## Table of formation energy, minimum direct gap and volume per atom for crystals that contain scandium

We calculated the formation energy, minimum direct gap and volume per atom of 15 crystals that contain scandium. The method was r2SCAN, and the program was the unnamed code.

```
crystal	formation energy (eV/atom)	minimum direct gap (eV)	volume per atom (Å³)
ScAgSeS (R3m)	-1.34	1.9	20.668
ScGaAs2O8 (P-4)	-1.98	4.8	18.378
Sr2ScBiO6 (R-3)	-2.67	2.7	13.836
LuScTa2O8 (I-4m2)	-3.31	4.5	13.548
BaSc2ZrO6 (P4/mmm)	-3.18	1.7	12.896
YSc2InN4 (I-4m2)	-1.51	1.2	12.566
LuYSc2O6 (P4/mmm)	-3.28	3.0	12.563
Y2ScAlN4 (Cm)	-1.69	1.6	12.552
MgSc2HfO6 (P-3m1)	-3.43	3.9	12.157
YScO3 (Pmn2_1)	-3.72	2.8	11.656
ScGa2Cu3O6 (C2/m)	-1.85	1.8	11.483
NaScZn4N4 (P2/m)	-0.45	1.2	11.355
KScTi2O6 (P4/mmm)	-3.08	2.3	11.255
ScAl3O6 (R-3)	-3.32	5.8	9.792
ScCoO3 (R-3c)	-2.45	1.1	9.351
```

The minimum direct gap ranges from 1.1 eV for ScCoO3 to 5.8 eV for ScAl3O6. The table shows a trend. When the formation energy is higher, the minimum direct gap is mostly smaller. ScCoO3 and ScAgSeS are a counterexample. With -1.34 eV/atom against -2.45 eV/atom, ScAgSeS has the higher formation energy. But its minimum direct gap is larger: 1.9 eV, against 1.1 eV for ScCoO3. The minimum direct gap averages 1.3 eV over the 3 crystals that contain nitrogen. Over the other crystals it averages 3.0 eV. LuYSc2O6 and ScAl3O6 are close in formation energy, with -3.28 eV/atom and -3.32 eV/atom. In minimum direct gap they are far apart, at 3.0 eV and 5.8 eV.